Comparison of formation energy, density and density of states near the Fermi level across crystals that contain tantalum

This page collects the formation energy, density and density of states near the Fermi level of 18 crystals that contain tantalum, as calculated with optB88-vdW in SIESTA. No calculation is needed for the mean atomic mass, which is fixed by the chemical formula.

| crystal | formation energy (eV/atom) | density (g/cm³) | DOS within 0.2 eV of the Fermi level (states/eV per atom) | mean atomic mass (u) |
|---|---|---|---|---|
| TaIr2W (P4/mmm) | −0.4530 | 19.9 | 0.7 | 187.3 |
| TaIr2Mo (P4/mmm) | −0.4618 | 17.6 | 0.7 | 165.3 |
| TiTaIr2 (P4/mmm) | −0.7772 | 16.3 | 0.6 | 153.3 |
| Ta3MoC4 (Pm-3m) | −0.5472 | 12.8 | 0.4 | 85.9 |
| TaGa (P4/mmm) | −0.0533 | 12.5 | 0.4 | 125.3 |
| TaNbN2 (Imm2) | −1.5608 | 11.4 | 0.1 | 75.5 |
| TaPbO3 (cubic perovskite) | −2.4566 | 10.7 | 0.4 | 87.2 |
| TaWMoP3 (Amm2) | −0.6228 | 10.0 | 0.5 | 92.3 |
| TaNb4N5 (C2/m) | −1.3723 | 9.4 | 0.4 | 62.3 |
| Ba2TaOsO6 (P4/mmm) | −2.7998 | 9.0 | 0.4 | 74.2 |
| CsLaTa2O6 (Fm-3m) | −3.1266 | 8.8 | 0.3 | 73.0 |
| TaNbP2 (P-6m2) | −0.9521 | 8.6 | 0.2 | 84.0 |
| NaLaTa2O6 (Fm-3m) | −3.1854 | 7.9 | 0.3 | 62.0 |
| TiTaN2O (Fmmm) | −1.6622 | 7.8 | 0.5 | 54.6 |
| Ba2TiTaO6 (P4/mmm) | −3.4993 | 7.4 | 0.2 | 59.9 |
| KTa2AgS6 (Cmmm) | −1.0526 | 5.5 | 0.3 | 70.1 |
| TaCrS4 (P-6m2) | −1.0655 | 5.5 | 0.4 | 60.2 |
| TaNbS5 (Amm2) | −0.8373 | 4.1 | 0.6 | 62.0 |

In this set, TaNbS5 has the lowest density, at 4.1 g/cm³, and TaIr2W the highest density, at 19.9 g/cm³. Broadly speaking, crystals whose density is higher mostly have a higher mean atomic mass too.

Comparing TiTaN2O and TaNbS5 shows an exception. The density is higher for TiTaN2O (7.8 g/cm³) than for TaNbS5 (4.1 g/cm³). The mean atomic mass, however, is lower for TiTaN2O (54.6 u) than for TaNbS5 (62.0 u). Density is mean atomic mass over volume per atom, so the larger volume per atom of TaNbS5 (24.9 Å³, compared with 11.6 Å³ for TiTaN2O) outweighs its heavier atoms and makes it the less dense crystal. Taking only the 3 crystals that contain iridium, the mean density is 17.9 g/cm³. For the others it is 8.8 g/cm³.